### Poisson's ratio, Debye temperature, lattice parameter a and density of crystals of space group P-43m that contain selenium

The Poisson's ratio, Debye temperature, lattice parameter a and density shown here were calculated for 7 crystals of space group P-43m that contain selenium with UPET at the PET-OMat-S+D3(BJ) level.

```
crystal,Poisson's ratio,elastic Debye temperature (K),a (Å),density (g/cm³)
Mg3HgSe4,0.375,192.9,5.9787,4.580
Zn4Te3Se,0.316,216.6,5.9841,5.605
Mg3PbSe4,0.470,85.2,6.1434,4.268
Hg4TeSe3,0.358,140.6,6.2772,7.834
Mg4Te3Se,0.376,182.9,6.2876,3.734
Cd4Te3Se,0.372,151.3,6.4251,5.706
Hg4Te3Se,0.357,131.5,6.4638,7.773
```

Crystals with higher Poisson's ratios mostly have lower densities. Hg4TeSe3 and Zn4Te3Se go against this. Hg4TeSe3 has the higher Poisson's ratio (0.358 against 0.316), yet its density, 7.834 g/cm³, is higher than that of Zn4Te3Se, 5.605 g/cm³. For Mg4Te3Se the Poisson's ratio is 0.376, for Cd4Te3Se it is 0.372, almost the same. The density, by contrast, is 3.734 g/cm³ for Mg4Te3Se and 5.706 g/cm³ for Cd4Te3Se. The density ranges from 3.734 g/cm³ for Mg4Te3Se to 7.834 g/cm³ for Hg4TeSe3. Splitting the table by whether the crystals contain magnesium gives a mean density of 4.194 g/cm³ for those 3 and 6.729 g/cm³ for the others.